Below are the elastic constant C11 and Debye temperature of 15 crystals of space group P3m1 that contain selenium. All values were calculated with PET-OMAD-S, using UPET.

```
crystal      C11 (GPa)  elastic Debye temperature (K)
Mg2Hg2SeS3        76.0                         190.70
Zn3Te2Se          91.8                         234.09
Hg6Te3Se2S        61.6                         133.44
MgCd2SeS2         81.8                         220.85
Zn6Te3Se2S        91.2                         246.99
Zn4TeSe2S         97.4                         262.63
Cd3Hg3SeS5        77.7                         171.16
Zn3HgTe2Se2       70.5                         176.03
Zn4Te3Se          84.3                         229.64
SnPbSeS           49.8                         187.06
Cd6Te3Se2S        64.1                         169.02
Hg3SeS2           78.5                         150.51
MgSnPbSe3         80.3                         223.95
GeSn2Se2S         79.6                         213.66
Zn2CdTeSe2        84.2                         215.19
```

A higher Debye temperature generally goes with a higher elastic constant C11. SnPbSeS and Hg3SeS2 run against this tendency. SnPbSeS has the higher Debye temperature, 187.06 K against 150.51 K, but its elastic constant C11, 49.8 GPa, is lower than the 78.5 GPa of Hg3SeS2. Another counterexample: the Debye temperature is higher for MgSnPbSe3 (223.95 K) than for Zn2CdTeSe2 (215.19 K), whereas the elastic constant C11 is lower for MgSnPbSe3 (80.3 GPa) than for Zn2CdTeSe2 (84.2 GPa). Calculations of this kind do not show whether all of these crystals can be made. Some of them exist only on paper.